# Density and phonon-limited resistivity at 300 K across crystals that contain indium

Here is a table of 6 crystals that contain indium with their density and phonon-limited resistivity at 300 K, all calculated with r2SCAN in the unnamed plane-wave code.

\begin{tabular}{lrrr}
\hline
crystal & structure & density (g/cm³) & resistivity from phonons at 300 K (μΩ cm) \\
\hline
Ti4InGeC2 & P-6m2 & 5.91 & 20.4 \\
In2Rh & antifluorite & 8.75 & 7.9 \\
Y3Mg2In & P-3m1 & 4.40 & 45.3 \\
Sc3InN & Pm-3m & 4.95 & 21.5 \\
InAg2 & Cmcm & 9.67 & 6.3 \\
Zr2InN & P6\_3/mmc & 7.39 & 30.9 \\
\hline
\end{tabular}

Looking at the density, the range runs from 4.40 g/cm³ for Y3Mg2In up to 9.67 g/cm³ for InAg2. If you compare densities and phonon-limited resistivities at 300 K, the crystals with the higher densities mostly have the lower phonon-limited resistivities at 300 K. The trend does not hold everywhere. Zr2InN has a higher density than Ti4InGeC2 (7.39 g/cm³ vs. 5.91 g/cm³), and still its phonon-limited resistivity at 300 K (30.9 μΩ cm) is higher than that of Ti4InGeC2 (20.4 μΩ cm).